Results for gallium-doped crystals: distance to the site's neighbours and substitution energy

Each of the 10 gallium-doped crystals in the table has been treated with PBEsol in VASP, and the distance to the site's neighbours and substitution energy given there are the results of these calculations.

| crystal | crystal structure | defect | mean distance to neighbours (Å) | substitution energy (eV) |
|---|---|---|---|---|
| ZrTi2Pb3O9 | P4mm | Ga-doped, cell of 30 atoms | 2.100 | 1.2 |
| Sr3HfTi2O9 | Cmmm | Ga-doped, cell of 30 atoms | 1.987 | 5.7 |
| Zr2Si | I4/mcm | Ga-doped, cell of 24 atoms | 2.791 | 1.0 |
| MgZnO2 | P3m1 | Ga-doped, cell of 32 atoms | 1.897 | 0.0 |
| MgZn3O4 | P3m1 | Ga-doped, cell of 48 atoms | 1.890 | -0.3 |
| CdCu2SnSe4 | I-42m | Ga-doped, cell of 32 atoms | 2.436 | -0.5 |
| KMgF3 | cubic perovskite | Ga-doped, cell of 40 atoms | 2.086 | 5.4 |
| Nb3Ge | Pm-3n | Ga-doped, cell of 32 atoms | 2.871 | 0.5 |
| Si3Ge | Pmc2_1 | Ga-doped, cell of 32 atoms | 2.385 | 0.5 |
| TiO2 | P4_2/mnm | Ga-doped, +1.2% biaxial strain in the (001) plane, cell of 24 atoms | 1.996 | 5.5 |

No clear relation between distance to the site's neighbours and substitution energy emerges from this table. The largest distance to the site's neighbours in the table, 2.871 Å, belongs to Ga-doped Nb3Ge, whereas Ga-doped MgZn3O4 has the smallest, 1.890 Å. Averaged over the 5 crystals that contain oxygen, the distance to the site's neighbours is 1.974 Å, whereas the others average 2.514 Å. Each defect is taken as neutral, and its energy is stated for atoms exchanged with the pure elements.